**Computed maximum atomic spin moment and gap between filled and empty levels of point defects in crystals that contain oxygen**

Here you find 14 point defects in crystals that contain oxygen. For each of them, the maximum atomic spin moment and gap between filled and empty levels were calculated with HSE06 in the unnamed plane-wave code, and the table shows the results. Note the two steps: the structures were relaxed with r2SCAN, and the properties were calculated afterwards with a different method.

<table>
<tr><th>crystal</th><th>crystal structure</th><th>defect</th><th>max. spin moment of an atom (μB)</th><th>gap between filled and empty levels (eV)</th></tr>
<tr><td>ThO2</td><td>fluorite</td><td>H-doped, cell of 24 atoms</td><td>0.040</td><td>0.00</td></tr>
<tr><td>MgO2</td><td>Pa-3</td><td>Lu-doped, cell of 48 atoms</td><td>0.076</td><td>0.00</td></tr>
<tr><td>GeBi2O5</td><td>Cmc2_1</td><td>Bi vacancy, cell of 31 atoms</td><td>0.133</td><td>0.84</td></tr>
<tr><td>GaBO3</td><td>R-3c</td><td>Be-doped, cell of 40 atoms</td><td>0.190</td><td>0.42</td></tr>
<tr><td>LaAlO3</td><td>R-3c</td><td>12.5% Pb</td><td>0.238</td><td>1.29</td></tr>
<tr><td>ZrO2</td><td>Pca2_1</td><td>12.5% Ca</td><td>0.542</td><td>0.81</td></tr>
<tr><td>Ba3In2SeO5</td><td>P4/mmm</td><td>P-doped, cell of 44 atoms</td><td>0.751</td><td>0.00</td></tr>
<tr><td>Cu2GeO4</td><td>I4_1/amd</td><td>S-doped, cell of 28 atoms</td><td>0.762</td><td>2.43</td></tr>
<tr><td>HfSiO4</td><td>I4_1/amd</td><td>V-doped, cell of 48 atoms</td><td>0.764</td><td>2.70</td></tr>
<tr><td>BiVO4</td><td>I4_1/amd</td><td>12.5% W</td><td>0.770</td><td>2.10</td></tr>
<tr><td>LaNbO4</td><td>I4_1/a</td><td>Re-doped, cell of 48 atoms</td><td>0.977</td><td>2.44</td></tr>
<tr><td>BaTiO3</td><td>Amm2</td><td>Mo-doped, cell of 40 atoms</td><td>1.150</td><td>1.04</td></tr>
<tr><td>Mg2ZnCd3O6</td><td>Cm</td><td>Ni-doped, cell of 24 atoms</td><td>1.636</td><td>1.65</td></tr>
<tr><td>BiFeO3</td><td>R3c</td><td>Cr-doped, cell of 30 atoms</td><td>4.095</td><td>2.96</td></tr>
</table>

As a tendency, a crystal with a larger maximum atomic spin moment also has a larger gap between filled and empty levels. P-doped Ba3In2SeO5 and the Bi vacancy in GeBi2O5 go against this tendency. The maximum atomic spin moment is 0.751 μB for P-doped Ba3In2SeO5 and 0.133 μB for the Bi vacancy in GeBi2O5, so it is larger for P-doped Ba3In2SeO5, but the gap between filled and empty levels of P-doped Ba3In2SeO5 is smaller: 0.00 eV compared with 0.84 eV. The maximum atomic spin moment is practically the same for P-doped Ba3In2SeO5 (0.751 μB) and for V-doped HfSiO4 (0.764 μB). Even so, the gap between filled and empty levels of P-doped Ba3In2SeO5 is 0.00 eV and that of V-doped HfSiO4 is 2.70 eV.